Computed substitution energy and maximum gap near the Fermi level: indium-doped crystals

This page collects calculated substitution energy and maximum gap near the Fermi level for 12 indium-doped crystals. The calculations were carried out in VASP at the r2SCAN level.

| crystal | crystal structure | defect | substitution energy (eV) | max. gap near the Fermi level (eV) |
|---|---|---|---|---|
| ZrGeO4 | P4/nbm | In-doped, cell of 24 atoms | 2.6 | 4.02 |
| Si3Ge3N8 | Imm2 | In-doped, cell of 28 atoms | 2.9 | 2.80 |
| BiVO4 | I4_1/a | In-doped, cell of 24 atoms | −0.4 | 2.24 |
| MgZn2O3 | R3 | In-doped, cell of 24 atoms | 1.4 | 1.47 |
| MgZnCd2TeS3 | Pm | In-doped, cell of 32 atoms | 1.2 | 1.37 |
| MgSnAsP | I2_12_12_1 | In-doped, cell of 40 atoms | 1.6 | 1.16 |
| GaP | R-3m | In-doped, cell of 52 atoms | 0.5 | 1.02 |
| ZnCd3Se4 | P-43m | In-doped, cell of 32 atoms | 1.0 | 0.98 |
| Ag2GeS3 | Cmc2_1 | In-doped, cell of 36 atoms | −0.1 | 0.89 |
| CdSiAs2 | I-42d | In-doped, cell of 32 atoms | 0.8 | 0.84 |
| BeCdGe2As4 | I-4 | In-doped, cell of 40 atoms | 0.3 | 0.59 |
| Al2CdSnO6 | P-3m1 | In-doped, cell of 40 atoms | −2.3 | 0.24 |

For In-doped ZrGeO4, a maximum gap near the Fermi level of 4.02 eV is calculated, which is the largest in the table. The smallest maximum gap near the Fermi level is that of In-doped Al2CdSnO6, 0.24 eV. When the crystals are compared by substitution energy, those with the higher values are mostly found to have a larger maximum gap near the Fermi level too.

An exception is found for In-doped ZnCd3Se4 and In-doped BiVO4: the substitution energy of In-doped ZnCd3Se4 is higher (1.0 eV against −0.4 eV), yet its maximum gap near the Fermi level is smaller (0.98 eV against 2.24 eV). A mean maximum gap near the Fermi level of 0.80 eV is found for the 5 crystals that contain cadmium, compared with 1.94 eV for the rest. The energies listed are for neutral defects. Atoms removed or added are exchanged with the pure elements.